# Volume per atom and maximum atomic spin moment across crystals of space group P-3m1

Below are the volume per atom and maximum atomic spin moment of 9 crystals of space group P-3m1. None of these numbers are measured. They come from PBE+U calculations done in VASP. The average atomic mass is just a consequence of the composition, so it is not an output of the calculations.

```
crystal,volume per atom (Å³),max. spin moment of an atom (μB),mean atomic mass (u)
Ba5V4O15,13.55,0.00,47
Ba3MgV2O9,12.96,0.00,45
V2Ag4O7,17.53,0.00,50
RbNiMo2O8,18.50,1.72,39
Ba5V5O14,15.14,2.41,49
RbCrW2O8,18.85,2.87,53
Rb3V2CrO8,16.55,2.88,38
Cs2FeCuF6,19.37,4.33,50
Rb3Gd2Cl9,34.11,6.85,64
```

In most cases, a crystal whose volume per atom is larger also has a maximum atomic spin moment that is larger. V2Ag4O7 and Ba5V5O14 are a case where the trend breaks. Although V2Ag4O7 has the larger volume per atom, at 17.53 Å³ versus 15.14 Å³, its maximum atomic spin moment is smaller, at 0.00 μB versus 2.41 μB. A similar case is RbNiMo2O8 against Rb3V2CrO8. The volume per atom of RbNiMo2O8 is larger (18.50 Å³ versus 16.55 Å³), but its maximum atomic spin moment of 1.72 μB is smaller than the 2.88 μB of Rb3V2CrO8. If you take only the 5 crystals that contain vanadium, their mean maximum atomic spin moment is 1.06 μB. For the others it is 3.94 μB.